Calculated density of states near the Fermi level, elastic constant C44 and elastic constant C13 of crystals of space group P4/mmm

The table lists the density of states near the Fermi level, elastic constant C44 and elastic constant C13 of 10 crystals of space group P4/mmm. All values were calculated with PBEsol in the unnamed plane-wave code.

| crystal | DOS within 0.2 eV of the Fermi level (states/eV per atom) | C44 (GPa) | C13 (GPa) |
|---|---|---|---|
| HgSnPb2Te4 | 0.284 | 9 | 19 |
| Gd4BiSbN4 | 0.593 | 15 | 39 |
| Hg3BN3 | 0.211 | 17 | 71 |
| TaFePb2O6 | 0.307 | 72 | 90 |
| Ca2TiFeO6 | 0.186 | 96 | 105 |
| SrZrTi2O6 | 0.482 | 29 | 117 |
| Al5FeCu4 | 0.246 | 102 | 126 |
| InCuAu2 | 0.291 | 45 | 135 |
| Ti3AlRu2 | 0.622 | 102 | 150 |
| ZnNiRu2 | 1.288 | 130 | 210 |

The elastic constant C44 ranges from 9 GPa for HgSnPb2Te4 to 130 GPa for ZnNiRu2. Elastic constant C44 and elastic constant C13 mostly rise together. A higher elastic constant C44 usually comes with a higher elastic constant C13. TaFePb2O6 and SrZrTi2O6 go against this trend. The elastic constant C44 of TaFePb2O6 is higher (72 GPa against 29 GPa). Yet its elastic constant C13 is lower: 90 GPa against 117 GPa. The 3 crystals that contain iron have a mean elastic constant C44 of 90 GPa. The others have a mean of 50 GPa.